Calculated elastic constant C33, mean nearest-neighbour distance, elastic constant C13 and bulk modulus for crystals of space group R-3m

The elastic constant C33, mean nearest-neighbour distance, elastic constant C13 and bulk modulus shown here were obtained from SevenNet-l3i5+D3(BJ) calculations in SevenNet for 19 crystals of space group R-3m.

```
crystal      C33 (GPa)  mean nearest-neighbour distance (Å)  C13 (GPa)  bulk modulus (GPa)
NaN3            115.09                                 1.51      25.01                  32
Cs2CdS2O6        29.96                                 1.91      17.89                  32
HfGe5N8         346.81                                 1.94     103.39                 206
Ge5SnN8         409.54                                 1.96     114.92                 214
Ba2SrNb2O8      188.48                                 2.03      65.33                  73
Li3AgF4         153.99                                 2.07      43.95                  75
Mg4ZnO5         295.92                                 2.10      81.28                 154
Mg3Zn2O5        293.46                                 2.12      95.62                 161
Sc5Al3N8        464.32                                 2.13     101.53                 216
SrZn3O4         234.94                                 2.22      96.95                 141
YSc4N5          383.58                                 2.27     103.92                 192
YAgF4            84.65                                 2.29      48.46                  71
Zr3HfS8          50.79                                 2.55      15.96                  43
In2S3            40.19                                 2.58      17.98                  40
Sr2NF            86.29                                 2.61      29.60                  53
Bi2S3            40.87                                 2.78      24.43                  37
Cs3RbO2          18.08                                 2.82       8.99                  14
NaSbSe2          56.28                                 2.90      28.22                  41
MnBi2Te2Se2      46.68                                 2.90      28.53                  40
```

Crystals with a higher bulk modulus tended to have a higher elastic constant C33 as well. Zr3HfS8 and NaN3 went against this. With 43 GPa, Zr3HfS8 had a higher bulk modulus than NaN3, which had 32 GPa. Even so, the elastic constant C33 of Zr3HfS8, 50.79 GPa, was lower than that of NaN3, 115.09 GPa. At the top end, the bulk modulus of Sc5Al3N8 was 216 GPa. At the bottom end was Cs3RbO2, with a bulk modulus of 14 GPa. Splitting the table into the 6 crystals that contain nitrogen and the rest gave a mean bulk modulus of 152 GPa for the first group and 71 GPa for the second. Whether each of these crystals can be made was not shown by these calculations, and a few of them exist only on paper.